For 12 crystals that contain gold, the density of states near the Fermi level and volume per atom were computed with RPBE, using SIESTA. The results are given in the table.

| crystal | DOS within 0.2 eV of the Fermi level (states/eV per atom) | volume per atom (Å³) |
|---|---|---|
| KNaAu2 (P4/mmm) | 0.139 | 28.5 |
| Ca2InAuO4 (P4/mmm) | 0.144 | 15.4 |
| Ca2AlAuO4 (P4/mmm) | 0.189 | 13.9 |
| LiAu (NiAs type) | 0.251 | 19.1 |
| CuAu4 (R-3m) | 0.298 | 17.7 |
| NaAuHg (P-6m2) | 0.329 | 22.8 |
| Li2Mg3Au (P-3m1) | 0.350 | 19.0 |
| Rb5Au3 (P3m1) | 0.380 | 55.2 |
| CrAu4 (I4/m) | 0.424 | 18.3 |
| LaAlInAu3 (P2/m) | 0.461 | 22.3 |
| Zr2Au (I4/mmm) | 0.525 | 21.8 |
| InNiAu (P6_3/mmc) | 0.605 | 18.0 |

In this table there is no clear relation between the density of states near the Fermi level and the volume per atom. InNiAu has the highest density of states near the Fermi level in the table (0.605 states/eV per atom), and KNaAu2 the lowest (0.139 states/eV per atom).